**Films with (100) faces that contain tungsten and their work function and density of states near the Fermi level**

Calculations with PBEsol in GPAW provide the work function and density of states near the Fermi level of 8 films with (100) faces that contain tungsten, which are given in the table below. Structural relaxation was carried out beforehand, with PBE.

```
crystal          crystal structure                     film  work function (eV)  DOS within 0.2 eV of the Fermi level (states/eV per atom)
WSiGe(100)                    Cmmm                    9.3 Å                 4.5                                                        0.6
WP(100)                       Pnma                    8.6 Å                 5.0                                                        0.6
WMoSi2GeSn(100)                  –   8 Å, Sn at the surface                 4.5                                                        0.6
WMoSi4(100)                   Cmmm                    6.8 Å                 4.3                                                        0.7
WMoSi2Ge2(100)                   –   8 Å, Ge at the surface                 4.5                                                        0.7
Mg5In2W7(100)                    –  12 Å, In at the surface                 4.1                                                        0.7
MgW(100)                         –  12 Å, Mg at the surface                 3.7                                                        0.8
HfW(100)                      Cmmm                   10.0 Å                 3.8                                                        1.4
```

The largest work function is found for WP(100) and the smallest for MgW(100). In general, a higher density of states near the Fermi level goes together with a smaller work function. An exception is HfW(100). Its density of states near the Fermi level of 1.4 states/eV per atom exceeds the 0.8 states/eV per atom of MgW(100), but its work function, 3.8 eV, is larger than that of MgW(100), 3.7 eV.